**Volume per atom and formation energy of crystals that contain molybdenum**

For 15 crystals that contain molybdenum, the volume per atom and formation energy below were computed with PET-OMat-S+D3(BJ) using UPET.

```
crystal,structure,volume per atom (Å³),formation energy (eV/atom)
WMoS4,Pmmn,17.6,-0.98
W2MoS6,Cm,17.6,-0.97
Mo2SeS3,Pm,18.0,-0.93
W2MoSe2S4,Cm,18.3,-0.85
WMoSe2S2,P3m1,18.6,-0.79
WMoTeS3,Pm,19.4,-0.76
W3MoTeSe4S3,Pm,19.6,-0.67
WMoSe4,Pmma,19.9,-0.62
WMoSe4,C2/m,19.9,-0.62
MoTeS,P-3m1,20.7,-0.59
Mo4Te3Se5,P3m1,21.3,-0.51
WMoSi4,P2,13.1,-0.50
W3MoTe2Se6,Pm,21.2,-0.46
MoTeSe,P-3m1,22.0,-0.46
WMo2Te3Se3,Cm,21.8,-0.40
```

Broadly, volume per atom and formation energy rise together, so a larger volume per atom usually means a higher formation energy. WMoTeS3 goes against this: its volume per atom is larger than that of WMoSi4 (19.4 Å³ against 13.1 Å³), yet its formation energy is lower (-0.76 eV/atom against -0.50 eV/atom).